Runs with PBE in VASP give the minimum direct gap, density and mean nearest-neighbour distance of 11 crystals that contain rubidium shown below. Mean atomic masses come from the chemical formulas, not from the calculations.

| crystal | structure | minimum direct gap (eV) | mean atomic mass (u) | density (g/cm³) | mean nearest-neighbour distance (Å) |
|---|---|---|---|---|---|
| Rb2SnF6 | P-3 | 5.203 | 44.85 | 4.08 | 2.23 |
| Rb2YAuCl6 | Fm-3m | 2.493 | 66.95 | 3.58 | 2.88 |
| CsRbHf2Cu2N4 | I-42m | 0.765 | 75.85 | 6.48 | 2.30 |
| Rb2SnPbI6 | P4/mmm | 0.836 | 125.82 | 4.11 | 3.41 |
| Cs3RbPt2Cl12 | P-4m2 | 1.992 | 72.21 | 3.74 | 2.65 |
| Rb5ICl4 | P4/mmm | 3.859 | 69.60 | 2.91 | 3.40 |
| Rb2Hf2O5 | P4/mmm | 1.947 | 67.55 | 6.69 | 2.24 |
| CsRbMg2F6 | P-6m2 | 6.378 | 38.10 | 3.52 | 2.24 |
| RbAgS | I4/mmm | 1.947 | 75.13 | 3.29 | 2.69 |
| Rb4PdPtF12 | R-3m | 1.639 | 48.41 | 4.25 | 2.21 |
| RbZn2BCl2O3 | R32 | 4.150 | 38.44 | 2.83 | 1.93 |

Of all entries, CsRbHf2Cu2N4 shows the smallest minimum direct gap, 0.765 eV, and CsRbMg2F6 the largest minimum direct gap, 6.378 eV. A higher mean atomic mass mostly comes with a smaller minimum direct gap. Exceptions exist, among them Cs3RbPt2Cl12 and Rb4PdPtF12. The mean atomic mass of Cs3RbPt2Cl12 is higher (72.21 u versus 48.41 u), while its minimum direct gap is larger (1.992 eV versus 1.639 eV).